Computed formation energy, density and volume per atom for crystals that contain barium

For 7 crystals that contain barium, the table reports the formation energy, density and volume per atom as calculated with PBEsol in VASP 6.6.1.

| crystal | structure | formation energy (eV/atom) | density (g/cm³) | volume per atom (Å³) |
|---|---|---|---|---|
| BaCdSn2 | Amm2 | -0.290 | 6.11 | 33.09 |
| BaZrGa6 | P4/mmm | -0.267 | 6.64 | 20.21 |
| BaTiPt4 | F-43m | -0.339 | 14.43 | 18.52 |
| Ba2SrPb3O9 | Cmmm | -1.761 | 8.03 | 15.54 |
| Ba3Sr3Ge2S2 | P-4m2 | -0.855 | 3.98 | 36.86 |
| Ba2Sr2Mg2P3Cl3 | Cm | -1.348 | 3.27 | 29.53 |
| BaSrHfSnO6 | P4_2/mmc | -2.909 | 7.38 | 13.90 |

A larger volume per atom generally goes along with a lower density in this table, although the trend is not strict. BaTiPt4 runs against this trend. Its volume per atom is larger than that of BaSrHfSnO6 (18.52 Å³ against 13.90 Å³), yet its density is higher (14.43 g/cm³ against 7.38 g/cm³). The mean atomic mass explains why BaTiPt4 is denser than BaSrHfSnO6 despite its larger volume per atom. It is 161 u for BaTiPt4 and 62 u for BaSrHfSnO6. A mean density of 5.67 g/cm³ holds for the 4 crystals that contain strontium, against 9.06 g/cm³ for the rest. BaTiPt4 shows the highest density in the table, at 14.43 g/cm³, while Ba2Sr2Mg2P3Cl3 shows the lowest density, at 3.27 g/cm³. These calculations say nothing about whether every crystal listed here can be made, and some are known only on paper.